Crystals that contain scandium: band gap and volume per atom

Table 1 lists the band gap and volume per atom of 8 crystals that contain scandium, calculated at the vdW-DF level with SIESTA.

```
crystal    structure  band gap (eV)  volume per atom (Å³)
NaScO2      I4_1/amd           3.49                 11.96
Sc3AlInN5         Cm           1.29                 11.63
Sc3AlGaN5         Cm           1.01                 10.98
YSc3AlN5          Cm           0.46                 12.00
Sc4In3N7         R3m           0.93                 12.65
ScAl3O6           R3           5.03                  9.73
YScIn2N4        Fmmm           0.97                 13.71
ScAlGa2N4        R3m           1.22                 10.27
```

There is a clear tendency for the band gap to be smaller in crystals whose volume per atom is larger. One departure from this trend involves NaScO2 and Sc3AlGaN5: although the volume per atom of NaScO2 is larger (11.96 Å³ versus 10.98 Å³), its band gap, 3.49 eV, is larger than that of Sc3AlGaN5, 1.01 eV. In YScIn2N4 and YSc3AlN5 we find one more exception: YScIn2N4 has the larger volume per atom (13.71 Å³ vs. 12.00 Å³), while its band gap is larger (0.97 eV vs. 0.46 eV).